The effective electron mass, band gap and effective hole mass shown here for 8 crystals that contain oxygen were not measured but calculated, with PBEsol as implemented in SIESTA. The atomic positions and cell shapes were taken from an earlier relaxation with r2SCAN.

```
crystal             electron mass (mₑ)  band gap (eV)  hole mass (mₑ)
YNbSiGeO8 (I-4m2)                 2.42          2.736            2.80
Mg5Zn2O7 (C2/m)                   0.31          3.037            2.17
ZrHf2SiO8 (Cmm2)                  0.76          2.460            2.10
HfO2 (Pca2_1)                     1.76          4.263            1.82
CdSn2O3 (C2/m)                    0.43          1.052            1.30
LiGaO2 (Pna2_1)                   0.40          3.274            1.09
ZnSiO3 (Imm2)                     0.33          2.651            0.97
LaLuAl2O6 (P4/mmm)                0.48          3.147            0.85
```

Ordering the crystals by effective hole mass did not bring their band gap into any evident pattern. The largest band gap in the table was found for HfO2 (4.263 eV), the smallest for CdSn2O3 (1.052 eV).